### Calculated elastic constant C12, Drude plasma energy and longitudinal speed of sound of crystals that contain titanium

The table below lists the elastic constant C12, Drude plasma energy and longitudinal speed of sound of 10 crystals that contain titanium. All values were calculated with PBEsol using VASP 6.6.1.

| crystal | C12 (GPa) | Drude plasma energy (eV) | longitudinal speed of sound (km/s) |
|---|---|---|---|
| Ti3MoSi2 (P-3m1) | 185.44 | 3.4 | 6.587 |
| TiV2CN2 (P-6m2) | 183.71 | 3.5 | 9.839 |
| TiPd3 (Cu3Au type) | 161.30 | 2.6 | 5.694 |
| Ti3Ru2Mo (P4/mmm) | 157.74 | 5.6 | 6.311 |
| TiMo3 (P4/mmm) | 156.81 | 7.4 | 6.254 |
| TiMoC (I4_1md) | 141.91 | 3.0 | 6.840 |
| Ti3Zn2W (P4/mmm) | 131.89 | 3.6 | 5.172 |
| TiTaMoP3 (P3m1) | 113.62 | 2.0 | 6.642 |
| Ti2Ni (antifluorite) | 111.11 | 4.4 | 5.182 |
| TiMoN (P3m1) | 107.91 | 4.9 | 7.602 |

The elastic constant C12 ranges from 107.91 GPa for TiMoN to 185.44 GPa for Ti3MoSi2. The values of the Drude plasma energy are scattered without apparent order when they are set against the elastic constant C12.